The table below lists the basal-plane product of resistivity and mean free path and mean nearest-neighbour distance of 15 crystals of space group I4/mmm, all calculated with PBE in VASP.

```
crystal	basal-plane product of resistivity and mean free path (×10⁻¹⁶ Ω m²)	mean nearest-neighbour distance (Å)
Au	8.70	2.927
Hf2Zn	10.56	2.915
BaRu2Bi2	43.74	2.887
Ag2Pt	7.93	2.846
Ti2Zn	9.73	2.774
BaPd2As2	17.50	2.771
LaNi2Sn2	14.10	2.717
YAg2P2	18.00	2.631
YPd2Si2	15.14	2.550
LaCo2Ge2	18.84	2.528
YNi2P2	17.35	2.416
HfCo2Si2	16.54	2.366
Zr2TaC3	13.44	2.269
Hf2TaC3	13.60	2.263
YNi2B2C	9.27	1.862
```

No crystal here has a basal-plane product of resistivity and mean free path above that of BaRu2Bi2, 43.74 ×10⁻¹⁶ Ω m², and none falls below that of Ag2Pt, 7.93 ×10⁻¹⁶ Ω m². This set of crystals reveals no clear connection between the basal-plane product of resistivity and mean free path and the mean nearest-neighbour distance.